### Computed density and density of states near the Fermi level of crystals of space group Imm2

Each row is one of 9 crystals of space group Imm2. The columns hold density and density of states near the Fermi level. The values come from r2SCAN calculations run in GPAW.

```
crystal	density (g/cm³)	DOS within 0.2 eV of the Fermi level (states/eV per atom)
Ti2SeS	5.36	0.174
Ge2C	5.79	0.033
GeSn5C4	6.58	0.051
Hf2Ti2NbC5	8.86	0.195
ZrHf2Ti2N5	9.29	0.383
KRu2BiO6	7.52	0.289
Ge3C2	5.86	0.050
Pd3Rh5W	13.04	0.966
ZrHf3N4	12.08	0.236
```

Crystals with a higher density of states near the Fermi level mostly have a higher density as well. Ti2SeS and Ge3C2 run against this tendency. The density of states near the Fermi level of Ti2SeS is higher, at 0.174 states/eV per atom against 0.050 states/eV per atom. Yet its density is lower, at 5.36 g/cm³ against 5.86 g/cm³.

The 3 crystals that contain germanium have a mean density of states near the Fermi level of 0.045 states/eV per atom. The others have a mean of 0.374 states/eV per atom. The density of states near the Fermi level ranges from 0.033 states/eV per atom for Ge2C to 0.966 states/eV per atom for Pd3Rh5W.